# Crystals of three elements compared by formation energy and volume per atom

I ran PET-OMat-S calculations in UPET 0.3.1 for 12 crystals of three elements, and the table collects the resulting formation energy and volume per atom.

```
crystal   structure  formation energy (eV/atom)  volume per atom (Å³)
Mn3PtN        P-4m2                     -0.3977                 12.61
Ga6AsP5        P3m1                     -0.3952                 21.35
DyFePt4       P-6m2                     -0.5667                 17.85
TaAl2Pt      Pmc2_1                     -0.4565                 16.07
CaNi2Si    P6_3/mmc                     -0.5357                 16.85
YTiSi        P4/nmm                     -0.6767                 20.57
Mg6TeSe5       C2/m                     -1.1477                 21.88
Ni2HgSn       P-6m2                     -0.0780                 17.60
Ta2SN          Amm2                     -0.6174                 14.19
Si2Sn3C3       P3m1                      0.6074                 17.67
TiNbC2         Imma                     -0.7295                 10.84
Ga4Sb3As        R3m                     -0.1687                 28.46
```

In this table I find no clear connection between the formation energy and the volume per atom.